# Table of densities of states near the Fermi level for crystals that contain nitrogen

For 10 crystals that contain nitrogen we computed the densities of states near the Fermi level at the PBEsol level in Quantum ESPRESSO 7.5. The results are given in the following table. For the structures, we relied on a prior relaxation with r2SCAN. We list the mean atomic mass for reference. It is taken from the formula rather than computed.

```json
[
  {"crystal": "V4CN3", "structure": "P3m1", "DOS within 0.2 eV of the Fermi level (states/eV per atom)": 0.745, "mean atomic mass (u)": 32.23},
  {"crystal": "W4N3", "structure": "I4/mmm", "DOS within 0.2 eV of the Fermi level (states/eV per atom)": 0.716, "mean atomic mass (u)": 111.05},
  {"crystal": "TaWMo2N4", "structure": "Pmm2", "DOS within 0.2 eV of the Fermi level (states/eV per atom)": 0.458, "mean atomic mass (u)": 76.59},
  {"crystal": "Hf2MoN3", "structure": "P-3m1", "DOS within 0.2 eV of the Fermi level (states/eV per atom)": 0.458, "mean atomic mass (u)": 82.49},
  {"crystal": "Al3WN2", "structure": "Imm2", "DOS within 0.2 eV of the Fermi level (states/eV per atom)": 0.443, "mean atomic mass (u)": 48.80},
  {"crystal": "HfMo3N4", "structure": "P2/m", "DOS within 0.2 eV of the Fermi level (states/eV per atom)": 0.438, "mean atomic mass (u)": 65.30},
  {"crystal": "Hf2Ti3N5", "structure": "C2/m", "DOS within 0.2 eV of the Fermi level (states/eV per atom)": 0.385, "mean atomic mass (u)": 57.06},
  {"crystal": "ZrHf2CN2", "structure": "P-3m1", "DOS within 0.2 eV of the Fermi level (states/eV per atom)": 0.275, "mean atomic mass (u)": 81.37},
  {"crystal": "AlIn3Sb2N2", "structure": "Cmm2", "DOS within 0.2 eV of the Fermi level (states/eV per atom)": 0.272, "mean atomic mass (u)": 80.37},
  {"crystal": "Ga4SbP2N", "structure": "P-4m2", "DOS within 0.2 eV of the Fermi level (states/eV per atom)": 0.087, "mean atomic mass (u)": 59.58}
]
```

Comparing the density of states near the Fermi level with the mean atomic mass across the table shows no clear pattern. Of all the crystals listed, V4CN3 has the highest density of states near the Fermi level at 0.745 states/eV per atom, while Ga4SbP2N has the lowest at 0.087 states/eV per atom.